Calculated minimum direct gaps of crystals that contain caesium

The table below lists the minimum direct gaps of 20 crystals that contain caesium, calculated with HSE06@PBE in GPAW. The crystal structures used in these calculations had previously been relaxed with PBE. The column for mean atomic mass is computed from the formula of each crystal and is independent of the method used.

```
crystal,structure,mean atomic mass (u),minimum direct gap (eV)
Cs2CdHgCl6,Fm-3m,79,1.676
Cs2Sn2I3Cl3,P-4m2,99,1.296
Cs3K2Cl5,P4/mmm,65,6.200
CsRbI8,Pc,123,2.659
CsAgF2,P4/mmm,70,3.852
Cs2RbYCl6,Fm-3m,65,6.234
CsTlF3,Fm-3m,79,3.847
Cs2PbF6,Fm-3m,65,5.571
Cs2SnI3Br3,Fmm2,112,1.333
Cs5AgSe3,P-62m,112,1.921
CsTlICl,P4mm,125,3.349
CsPbI3,I4/mcm,144,2.049
CsAuSe,Cmcm,136,2.727
CsRbMg2Cl6,P-6m2,48,6.320
CsRbF2,P4/mmm,64,7.145
CsInPb2F6,R3,78,4.537
CsNbO3,Amm2,55,6.077
Cs4PbBr6,R-3c,111,4.802
CsCdF3,cubic perovskite,60,6.327
CsLiSO4,P6_3,34,7.175
```

No crystal in the table exceeds the minimum direct gap of CsLiSO4, which is 7.175 eV, and none falls below that of Cs2Sn2I3Cl3, which is 1.296 eV. As a rule, the crystals whose mean atomic mass is higher are those whose minimum direct gap is smaller. The tendency is not without exceptions. Not every pair follows the trend, however. CsAuSe has a higher mean atomic mass than Cs2Sn2I3Cl3, with 136 u compared with 99 u, but its minimum direct gap of 2.727 eV is larger than the 1.296 eV of Cs2Sn2I3Cl3. Another exception is found for CsTlICl and Cs2CdHgCl6. Although CsTlICl has the higher mean atomic mass, at 125 u against 79 u, its minimum direct gap of 3.349 eV is larger than the 1.676 eV obtained for Cs2CdHgCl6.